## Computed products of resistivity and mean free path for crystals that contain carbon

We calculated the products of resistivity and mean free path of 9 crystals that contain carbon. The calculations used PBE and were run in VASP. The mean atomic mass column is not computed. It is fixed by the chemical formula.

```
crystal   structure  resistivity × mean free path (×10⁻¹⁶ Ω m²)  mean atomic mass (u)
YC2          I4/mmm                                        8.29                 37.64
ZrVC2        P4/mmm                                       10.55                 41.55
LaNi2B2C     I4/mmm                                       12.01                 48.32
HfTi2C3      I4/mmm                                       30.39                 51.71
HfTi2CN2      P-3m1                                       10.06                 52.37
VWCN            R3m                                        9.34                 65.20
HfC2         P6/mmm                                        7.40                 67.50
Ta2VC3         Immm                                        8.15                 74.81
HfTaCN         P3m1                                       20.57                 96.36
```

The mean atomic mass does not follow the product of resistivity and mean free path in any clear way here. The largest product of resistivity and mean free path belongs to HfTi2C3, at 30.39 ×10⁻¹⁶ Ω m². The smallest belongs to HfC2, at 7.40 ×10⁻¹⁶ Ω m². Compare YC2 (product of resistivity and mean free path 8.29 ×10⁻¹⁶ Ω m², mean atomic mass 37.64 u) with Ta2VC3 (product of resistivity and mean free path 8.15 ×10⁻¹⁶ Ω m², mean atomic mass 74.81 u). The products of resistivity and mean free path nearly match, the mean atomic masses do not.